Screening crystals of space group P-4m2 by minimum optical phonon frequency, band gap, maximum zone-centre phonon frequency without LO shift and mean nearest-neighbour distance

This screening covered 11 crystals of space group P-4m2. Their minimum optical phonon frequency, band gap, maximum zone-centre phonon frequency without LO shift and mean nearest-neighbour distance were computed with PW91 in SIESTA and are collected in the table.

```json
[
  {"crystal": "ZrHfO4", "min. optical phonon at Γ (cm⁻¹)": 79.7, "band gap (eV)": 4.15, "max. phonon at Γ, no LO shift (cm⁻¹)": 654, "mean nearest-neighbour distance (Å)": 2.078},
  {"crystal": "Mg2TeS", "min. optical phonon at Γ (cm⁻¹)": 78.5, "band gap (eV)": 1.88, "max. phonon at Γ, no LO shift (cm⁻¹)": 298, "mean nearest-neighbour distance (Å)": 2.600},
  {"crystal": "AlInP2", "min. optical phonon at Γ (cm⁻¹)": 100.4, "band gap (eV)": 1.63, "max. phonon at Γ, no LO shift (cm⁻¹)": 407, "mean nearest-neighbour distance (Å)": 2.453},
  {"crystal": "Zn2TeS", "min. optical phonon at Γ (cm⁻¹)": 64.5, "band gap (eV)": 1.09, "max. phonon at Γ, no LO shift (cm⁻¹)": 266, "mean nearest-neighbour distance (Å)": 2.456},
  {"crystal": "Ti2Pt2SiGe", "min. optical phonon at Γ (cm⁻¹)": 110.5, "band gap (eV)": 0.84, "max. phonon at Γ, no LO shift (cm⁻¹)": 330, "mean nearest-neighbour distance (Å)": 2.569},
  {"crystal": "GaInP2", "min. optical phonon at Γ (cm⁻¹)": 81.0, "band gap (eV)": 0.72, "max. phonon at Γ, no LO shift (cm⁻¹)": 326, "mean nearest-neighbour distance (Å)": 2.465},
  {"crystal": "B2PN", "min. optical phonon at Γ (cm⁻¹)": 411.9, "band gap (eV)": 0.56, "max. phonon at Γ, no LO shift (cm⁻¹)": 911, "mean nearest-neighbour distance (Å)": 1.747},
  {"crystal": "YGaN2", "min. optical phonon at Γ (cm⁻¹)": 159.4, "band gap (eV)": 0.38, "max. phonon at Γ, no LO shift (cm⁻¹)": 578, "mean nearest-neighbour distance (Å)": 2.101},
  {"crystal": "InBP2", "min. optical phonon at Γ (cm⁻¹)": 116.1, "band gap (eV)": 0.21, "max. phonon at Γ, no LO shift (cm⁻¹)": 630, "mean nearest-neighbour distance (Å)": 2.205},
  {"crystal": "InAuP2", "min. optical phonon at Γ (cm⁻¹)": 66.2, "band gap (eV)": 0.00, "max. phonon at Γ, no LO shift (cm⁻¹)": 334, "mean nearest-neighbour distance (Å)": 2.488},
  {"crystal": "Ga2SbAs", "min. optical phonon at Γ (cm⁻¹)": 62.9, "band gap (eV)": 0.00, "max. phonon at Γ, no LO shift (cm⁻¹)": 228, "mean nearest-neighbour distance (Å)": 2.580}
]
```

Crystals with a higher maximum zone-centre phonon frequency without LO shift tend to have a smaller mean nearest-neighbour distance, though not without exceptions. The trend has exceptions. Ti2Pt2SiGe has a higher maximum zone-centre phonon frequency without LO shift than Zn2TeS (330 cm⁻¹ against 266 cm⁻¹), yet its mean nearest-neighbour distance, 2.569 Å, is larger than that of Zn2TeS, 2.456 Å. At the two ends of the mean nearest-neighbour distance range stand Mg2TeS, at the top with 2.600 Å, and B2PN, at the bottom with 1.747 Å.